We calculated the density and mean nearest-neighbour distance of 13 crystals that contain tin with TPSS. The calculations used VASP. The table gives the results. Mean atomic masses are taken from the formula alone. These calculations do not show whether all of these crystals can be made. Some exist only on paper.

```
crystal,density (g/cm³),mean atomic mass (u),mean nearest-neighbour distance (Å)
Si3Sn (P-4m2),3.56,51,2.45
KSnSb (P6_3mc),4.13,93,3.15
Si3Ge9Sn4 (Cm),4.89,76,2.51
ZrSnO3 (cubic perovskite),5.97,52,2.25
BaSrTiSnO6 (Pmm2),6.09,49,2.14
ScTaSn2O6 (Amm2),6.70,56,2.01
Ge2Sn3 (P4/mbm),6.92,100,3.02
HfSnO3 (cubic perovskite),8.21,69,2.23
YMn6Sn6 (P6/mmm),8.34,87,2.74
NiCu2Sn (Heusler),9.37,76,2.60
In4Au3Sn2 (P-3m1),9.67,143,2.87
PdSn (Pnma),9.74,113,2.68
Cu2AgPd3Sn2 (Pm),10.42,99,2.74
```

The mean nearest-neighbour distance largely follows the mean atomic mass. Crystals with a higher mean atomic mass mostly show a larger mean nearest-neighbour distance. An exception is PdSn. Its mean atomic mass of 113 u is higher than the 93 u of KSnSb. Its mean nearest-neighbour distance of 2.68 Å is smaller than the 3.15 Å of KSnSb. KSnSb has the largest mean nearest-neighbour distance, 3.15 Å. ScTaSn2O6 has the smallest mean nearest-neighbour distance, 2.01 Å.